## A comparison of basal-plane Drude plasma energy and basal-plane product of resistivity and mean free path in crystals of two elements

For each of 8 crystals of two elements, the basal-plane Drude plasma energy and basal-plane product of resistivity and mean free path given in the table were obtained from AM05 calculations carried out with VASP 6.6.1.

```
crystal  structure  basal-plane Drude plasma energy (eV)  basal-plane product of resistivity and mean free path (×10⁻¹⁶ Ω m²)
TaRe2    CdI2 type                                  8.41                                                                 5.35
NbRh        P4/mmm                                  7.68                                                                 5.69
NiCu        P4/mmm                                  6.11                                                                 5.89
CaLi     CsCl type                                  5.37                                                                11.18
AuPd        P4/mmm                                  6.79                                                                 8.16
VB2         P6/mmm                                  5.89                                                                 7.52
MoP        WC type                                  5.32                                                                12.25
TiN       P6_3/mmc                                  5.26                                                                 9.49
```

In the majority of cases, the crystals of higher basal-plane Drude plasma energy are those of smaller basal-plane product of resistivity and mean free path. An exception is CaLi. Its basal-plane Drude plasma energy (5.37 eV) is higher than that of TiN (5.26 eV), yet its basal-plane product of resistivity and mean free path, 11.18 ×10⁻¹⁶ Ω m², is larger than the 9.49 ×10⁻¹⁶ Ω m² of TiN. With a basal-plane Drude plasma energy of 8.41 eV, TaRe2 stands at the top of the set. TiN stands at the bottom, with 5.26 eV.